# Calculated values of defect formation energy, maximum shift of a host atom and outward shift of the neighbours for a set of point defects in crystals that contain germanium

Here you will find 7 point defects in crystals that contain germanium together with their defect formation energy, maximum shift of a host atom and outward shift of the neighbours. Every value comes from a MACE-MPA-0 calculation run in MACE 0.3.16.

```
crystal      crystal structure                                                defect  defect formation energy (eV)  max. shift of a host atom (Å)  mean outward shift of neighbours (Å)
YNi2Ge2                 I4/mmm                           Y vacancy, cell of 24 atoms                           3.9                           0.06                                 0.003
Y2MgGe2                 P4/mbm                           Y vacancy, cell of 29 atoms                           2.8                           0.06                                -0.023
SiGe5N8                     Pm             N vacancy (site 4 of 8), cell of 27 atoms                           2.0                           0.13                                -0.108
Mg2SiGeO6                   R3     Ge-on-Mg antisite (site 1 of 2), cell of 40 atoms                           5.2                           0.15                                 0.100
Ga3Ge2                    R-3m  Ga vacancy (next to 6 Ga and 6 Ge), cell of 34 atoms                           0.1                           0.22                                -0.106
Si3Ge2Sn2C3                R3m            Si vacancy (site 3 of 3), cell of 29 atoms                           0.5                           0.36                                -0.305
SiGe2SnO8                 Immm   O vacancy (next to 2 Ge and 1 Sn), cell of 35 atoms                           3.9                           0.81                                -0.204
```

Among the crystals in the table, the Ge-on-Mg antisite in Mg2SiGeO6 has the largest outward shift of the neighbours at 0.100 Å, and the Si vacancy in Si3Ge2Sn2C3 has the smallest at -0.305 Å. On the whole, maximum shift of a host atom and outward shift of the neighbours move in opposite directions here: a larger maximum shift of a host atom usually comes with a smaller outward shift of the neighbours. An example that goes the other way: the maximum shift of a host atom of the Ge-on-Mg antisite in Mg2SiGeO6 (0.15 Å) is larger than that of the Y vacancy in Y2MgGe2 (0.06 Å), and still the Ge-on-Mg antisite in Mg2SiGeO6 has a larger outward shift of the neighbours, 0.100 Å compared with -0.023 Å.

For the defect energies, the defects are neutral and atoms are taken from or returned to the pure elements.